## Grüneisen parameter and elastic constant C13 of crystals of three elements

For each of 13 crystals of three elements, Grüneisen parameter and elastic constant C13 are given. These were obtained with PET-OMAD-S, run in UPET.

<table>
<tr><th>crystal</th><th>structure</th><th>Grüneisen parameter at 300 K</th><th>C13 (GPa)</th></tr>
<tr><td>Zn2CdSe3</td><td>I-4m2</td><td>0.799</td><td>48.72</td></tr>
<tr><td>ZnCdSe2</td><td>P3m1</td><td>0.718</td><td>38.31</td></tr>
<tr><td>LuCu2Si2</td><td>I4/mmm</td><td>1.387</td><td>94.74</td></tr>
<tr><td>CaCrO4</td><td>I4_1/amd</td><td>0.874</td><td>45.46</td></tr>
<tr><td>In2AsP</td><td>R3m</td><td>0.670</td><td>32.98</td></tr>
<tr><td>BiVO4</td><td>I4_1/a</td><td>1.793</td><td>93.48</td></tr>
<tr><td>KZnSb</td><td>P6_3/mmc</td><td>1.369</td><td>6.78</td></tr>
<tr><td>BaLiAs</td><td>P6_3/mmc</td><td>1.141</td><td>24.34</td></tr>
<tr><td>TiRu6W</td><td>P4/mmm</td><td>2.442</td><td>222.00</td></tr>
<tr><td>Al2SbAs</td><td>R3m</td><td>0.443</td><td>31.58</td></tr>
<tr><td>ZrHf3N4</td><td>P4/mmm</td><td>1.488</td><td>104.62</td></tr>
<tr><td>MgTiSe3</td><td>R-3</td><td>1.459</td><td>45.64</td></tr>
<tr><td>Ga3AlAs4</td><td>R3m</td><td>0.690</td><td>32.07</td></tr>
</table>

Where the elastic constant C13 is higher, the Grüneisen parameter is usually larger as well. The trend is not followed by ZnCdSe2 and KZnSb. The elastic constant C13 of ZnCdSe2 is higher (38.31 GPa, against 6.78 GPa for KZnSb), while the Grüneisen parameter of ZnCdSe2, at 0.718, is smaller than the 1.369 of KZnSb.